**Crystals of three elements, calculated volume per atom, density and elastic constant C11**

This table gives 9 crystals of three elements with their volume per atom, density and elastic constant C11, calculated in MACE with MACE-MPA-0+D3(BJ).

```
crystal           structure  volume per atom (Å³)  density (g/cm³)  C11 (GPa)
RbPbI3     cubic perovskite                 49.99            4.474       40.8
Sb2Te2Se                R3m                 29.50            6.504       69.0
HfCdCl6                  R3                 27.00            3.872       32.6
Bi3SbS6                R-3m                 25.26            6.187       74.5
ZrHf4Se10             P-3m1                 24.03            7.347      112.7
TiNiCl6                  R3                 22.89            2.895       54.2
Mo4SeS7                P3m1                 18.03            5.274      288.3
InCuO2                 R-3m                 14.04            6.219      151.4
LiBiO3                 R-3c                 12.17            7.203      191.7
```

- Of all entries, Mo4SeS7 has the highest elastic constant C11, 288.3 GPa, and HfCdCl6 the lowest elastic constant C11, 32.6 GPa.
- Elastic constant C11 tends to be lower where volume per atom is larger.
- Bi3SbS6 and TiNiCl6 go against this: Bi3SbS6 has the larger volume per atom (25.26 Å³ against 22.89 Å³) but the higher elastic constant C11 (74.5 GPa against 54.2 GPa).